The maximum shift of a host atom and defect formation energy of hydrogen interstitials

For 9 hydrogen interstitials, the maximum shift of a host atom and defect formation energy were calculated with PBEsol in SIESTA. The values are collected in the following table.

```
crystal   crystal structure                                                                     defect  max. shift of a host atom (Å)  defect formation energy (eV)
HfO2                 P2_1/c                                           H interstitial, cell of 25 atoms                           0.23                         2.190
WO3               ReO3 type                                           H interstitial, cell of 33 atoms                           0.00                         2.101
Sr3AlO                Pm-3m                                           H interstitial, cell of 41 atoms                           0.09                        -0.781
Zr3AlIn2             P4/mmm                                           H interstitial, cell of 25 atoms                           0.11                        -0.328
KReO4                I4_1/a                                           H interstitial, cell of 25 atoms                           0.38                         0.947
SnO2               P4_2/mnm                                           H interstitial, cell of 25 atoms                           0.43                        -0.328
SrC2                 I4/mmm                                           H interstitial, cell of 25 atoms                           0.29                         0.270
CaS                  I4/mmm  H interstitial, −1.5% biaxial strain in the (001) plane, cell of 33 atoms                           0.07                         1.778
LaS               rock salt                                           H interstitial, cell of 33 atoms                           0.15                        -0.145
```

Within this set, the defect formation energy does not follow the maximum shift of a host atom in any clear way. Of all entries, the H interstitial in SnO2 shows the largest maximum shift of a host atom and the H interstitial in WO3 the smallest, with values of 0.43 Å and 0.00 Å.

Each defect is neutral. Its energy is taken for atoms exchanged with the pure elements.